## Computed values: effective hole mass and density of crystals of four elements

In this example, the unnamed code and r2SCAN were used to calculate the effective hole mass and density for 8 crystals of four elements, and the results are collected in the table below.

```
crystal             hole mass (mₑ)  density (g/cm³)
MgSn2Pb3Te6 (C2/m)            0.13              7.0
AlCd2AgTe4 (Amm2)             0.28              5.5
Ba3Na3BiP2 (P-6)              0.30              4.4
InPbAsSe (R3m)                0.50              5.9
YScAg2S4 (Cmm2)               0.62              4.8
Cs3LaLu2S6 (C2/m)             0.64              5.1
YCuSeO (P4/nmm)               0.66              6.3
HfTiSi2O8 (Immm)              1.81              5.9
```

Looking down the column, MgSn2Pb3Te6 has the highest density in the table (7.0 g/cm³), while Ba3Na3BiP2 has the lowest (4.4 g/cm³). It is worth checking whether effective hole mass and density are related. For these crystals, no clear link can be seen.